Calculations with PET-OMat-S in UPET give the elastic constant C11, mean nearest-neighbour distance, shear modulus and elastic constant C13 of the 12 crystals of space group R3m shown in the table.

```
crystal	C11 (GPa)	mean nearest-neighbour distance (Å)	shear modulus (GPa)	C13 (GPa)
HfTa2Nb2N5	386.0	2.2118	77.97	257.1
ZnRhP2	120.5	2.2848	5.16	63.1
CoPtRu2Si8	205.2	2.3906	39.22	145.1
ZnAl4As4Se	120.4	2.4596	37.62	31.4
Mn2NiAuAs2	122.8	2.4757	20.49	82.7
Al3Ga4As7	121.5	2.4854	39.16	29.0
TiTaAl3Ni3	220.8	2.5073	47.72	86.3
V2Ir9W	624.9	2.6799	198.59	183.5
Mg2Hg6Te6SeS	55.1	2.7177	13.05	21.4
Cd2TeSe	62.1	2.7343	13.94	26.0
GaInSb2	71.0	2.7414	20.49	20.8
Mg3HgTe3Se	57.9	2.7674	12.70	22.5
```

The mean nearest-neighbour distance ranges from 2.2118 Å for HfTa2Nb2N5 to 2.7674 Å for Mg3HgTe3Se. A higher elastic constant C13 mostly goes with a smaller mean nearest-neighbour distance in this table. An exception: V2Ir9W has a higher elastic constant C13 than ZnRhP2 (183.5 GPa and 63.1 GPa), but the mean nearest-neighbour distance of V2Ir9W, 2.6799 Å, is larger than that of ZnRhP2, 2.2848 Å.

Whether every crystal in the list can be made is not decided by such calculations. Some of them are purely hypothetical.